### Electron affinity, band gap and ionisation energy of films with (11-20) faces

The values in the table were obtained from BEEF-vdW calculations in VASP and cover the electron affinity, band gap and ionisation energy of 6 films with (11-20) faces. Before these calculations, the structures were relaxed with HSE06.

```
crystal	crystal structure	film	electron affinity (eV)	band gap (eV)	ionisation energy (eV)
AlBPN(11-20)	P3m1	6.3 Å	3.529	2.026	5.56
In4AsP3(11-20)	R3m	10.5 Å	4.365	0.991	5.36
La2MgHfO6(11-20)	R-3	11.4 Å	2.492	3.613	6.11
InHgPSe(11-20)	R3m	12.6 Å	4.837	0.724	5.56
Mg3N2(11-20)	R-3c	5.4 Å	2.940	0.209	3.15
KZnP(11-20)	P6_3/mmc	8.1 Å	2.756	1.238	3.99
```

Of the crystals in the table, La2MgHfO6(11-20) had the largest band gap, at 3.613 eV, and Mg3N2(11-20) the smallest band gap, at 0.209 eV. The ionisation energy and the band gap mostly rose together: crystals with a higher ionisation energy generally showed a larger band gap. The tendency did not hold for InHgPSe(11-20) and KZnP(11-20). Although the ionisation energy of InHgPSe(11-20) was higher (5.56 eV, compared with 3.99 eV), its band gap came out smaller (0.724 eV, compared with 1.238 eV).